Using VASP at the PBE+U level, we calculated the maximum atomic spin moments of 10 crystals that contain lithium. The table summarizes the results. Prior relaxation of the structures used PBE. Mean atomic masses follow from the composition and are not outputs of the calculations.

```
crystal     structure  max. spin moment of an atom (μB)  mean atomic mass (u)
Li6MnCl8        Fm-3m                             4.638                  25.3
LiFeF4       I4_1/amd                             4.486                  23.1
LiHf2FeO6          R3                             4.296                  51.6
LiMnF4       I4_1/amd                             3.832                  23.0
LiCr2InF8        I422                             3.821                  31.5
LiCoF4       I4_1/amd                             3.207                  23.6
CaLi2Mn3O8       R-3m                             3.144                  24.8
Li2MgMn3O8       R-3m                             3.132                  23.6
LiCrF4       I4_1/amd                             2.906                  22.5
LiInNi2F8        I422                             1.878                  32.6
```

The data give no clear link between the maximum atomic spin moment and the mean atomic mass.